### Point defects in crystals that contain phosphorus: maximum shift of a host atom and outward shift of the neighbours

This entry holds the maximum shift of a host atom and outward shift of the neighbours of 14 point defects in crystals that contain phosphorus, as calculated with PET-OMat-S in UPET.

```json
[
  {"crystal": "Hg2PBr", "crystal structure": "R3m", "defect": "Br vacancy, cell of 27 atoms", "max. shift of a host atom (Å)": 0.641, "mean outward shift of neighbours (Å)": 0.38},
  {"crystal": "Na3AlP2", "crystal structure": "Ibam", "defect": "Al vacancy, cell of 23 atoms", "max. shift of a host atom (Å)": 0.372, "mean outward shift of neighbours (Å)": 0.17},
  {"crystal": "Ga3In2As3P2", "crystal structure": "Cm", "defect": "As-on-Ga antisite (next to 2 As and 2 P), cell of 30 atoms", "max. shift of a host atom (Å)": 0.136, "mean outward shift of neighbours (Å)": 0.12},
  {"crystal": "AlGaSbP", "crystal structure": "Pmm2", "defect": "P-on-Ga antisite, cell of 32 atoms", "max. shift of a host atom (Å)": 0.194, "mean outward shift of neighbours (Å)": 0.02},
  {"crystal": "AlInP2", "crystal structure": "R3m", "defect": "P vacancy (next to 3 Al and 1 In), cell of 27 atoms", "max. shift of a host atom (Å)": 0.725, "mean outward shift of neighbours (Å)": 0.02},
  {"crystal": "TaNb2P3", "crystal structure": "P-6m2", "defect": "P vacancy (next to 3 Nb and 3 Ta), cell of 23 atoms", "max. shift of a host atom (Å)": 0.051, "mean outward shift of neighbours (Å)": 0.01},
  {"crystal": "Mg3P2", "crystal structure": "Ia-3", "defect": "P vacancy (site 2 of 2), cell of 39 atoms", "max. shift of a host atom (Å)": 0.160, "mean outward shift of neighbours (Å)": -0.05},
  {"crystal": "Al2AsP", "crystal structure": "R3m", "defect": "Al vacancy (next to 4 As), cell of 31 atoms", "max. shift of a host atom (Å)": 0.327, "mean outward shift of neighbours (Å)": -0.10},
  {"crystal": "Al2Ga3InP6", "crystal structure": "Pmm2", "defect": "P vacancy (site 3 of 4), cell of 23 atoms", "max. shift of a host atom (Å)": 0.307, "mean outward shift of neighbours (Å)": -0.14},
  {"crystal": "Al2In2As3P", "crystal structure": "R3m", "defect": "In vacancy (next to 1 As and 3 P), cell of 31 atoms", "max. shift of a host atom (Å)": 0.163, "mean outward shift of neighbours (Å)": -0.15},
  {"crystal": "Al5As4P", "crystal structure": "R3m", "defect": "Al vacancy (site 3 of 5), cell of 29 atoms", "max. shift of a host atom (Å)": 0.261, "mean outward shift of neighbours (Å)": -0.16},
  {"crystal": "Al7As3P4", "crystal structure": "R3m", "defect": "As vacancy (site 3 of 3), cell of 41 atoms", "max. shift of a host atom (Å)": 0.269, "mean outward shift of neighbours (Å)": -0.18},
  {"crystal": "In6As5P", "crystal structure": "P3m1", "defect": "In vacancy (site 1 of 6), cell of 35 atoms", "max. shift of a host atom (Å)": 0.361, "mean outward shift of neighbours (Å)": -0.26},
  {"crystal": "Ga6Sb3AsP2", "crystal structure": "P3m1", "defect": "Ga vacancy (site 6 of 6), cell of 35 atoms", "max. shift of a host atom (Å)": 2.184, "mean outward shift of neighbours (Å)": -0.53}
]
```

The outward shift of the neighbours is largest for the Br vacancy in Hg2PBr, with 0.38 Å, and smallest for the Ga vacancy in Ga6Sb3AsP2, with −0.53 Å. Sorting by maximum shift of a host atom does not bring the outward shifts of the neighbours into any recognisable order.